Calculated electron affinity, ionisation energy and band gap of films with (100) faces

For 12 films with (100) faces, the electron affinity, ionisation energy and band gap were calculated with AM05, using SIESTA, and the results are collected in the following table. These calculations start from structures that had already been relaxed with PBEsol.

| crystal | crystal structure | film | electron affinity (eV) | ionisation energy (eV) | band gap (eV) |
|---|---|---|---|---|---|
| ZrHfO4(100) | Cmmm | 6.8 Å | 3.2 | 7.14 | 3.9 |
| HfO2(100) | P4_2/nmc | 3.6 Å | 2.1 | 5.98 | 3.9 |
| BaCaZr2O6(100) | Imm2 | 11.7 Å | 1.4 | 5.20 | 3.8 |
| HfTiO4(100) | P-42_1m | 9.4 Å | 4.4 | 7.32 | 2.9 |
| MgSiN2(100) | Pna2_1 | 5.3 Å | 2.1 | 4.66 | 2.6 |
| Cd3Te2Se(100) | I-4m2 | 4.5 Å | 3.2 | 5.29 | 2.1 |
| MgGeN2(100) | Pna2_1 | 8.2 Å | 3.2 | 4.62 | 1.4 |
| NbMnO4(100) | I-4m2 | 3.9 Å | 5.2 | 6.14 | 0.9 |
| SiGe(100) | C2/m | 12.8 Å, H-capped | 3.5 | 4.40 | 0.9 |
| Ba2Mn2Se2OF2(100) | I4/mmm | 4.2 Å | 3.3 | 3.81 | 0.5 |
| NbCrO4(100) | I-4m2 | 3.9 Å | 4.6 | 4.93 | 0.4 |
| In5BiSb4(100) | Imm2 | 7.0 Å | 4.2 | 4.33 | 0.2 |

In general, the electron affinity decreases as the band gap increases, although the correspondence is not strict. HfTiO4(100) departs from this tendency. Its band gap is larger than that of MgGeN2(100) (2.9 eV against 1.4 eV), yet its electron affinity is larger (4.4 eV against 3.2 eV). The electron affinity is largest for NbMnO4(100), at 5.2 eV, and smallest for BaCaZr2O6(100), at 1.4 eV.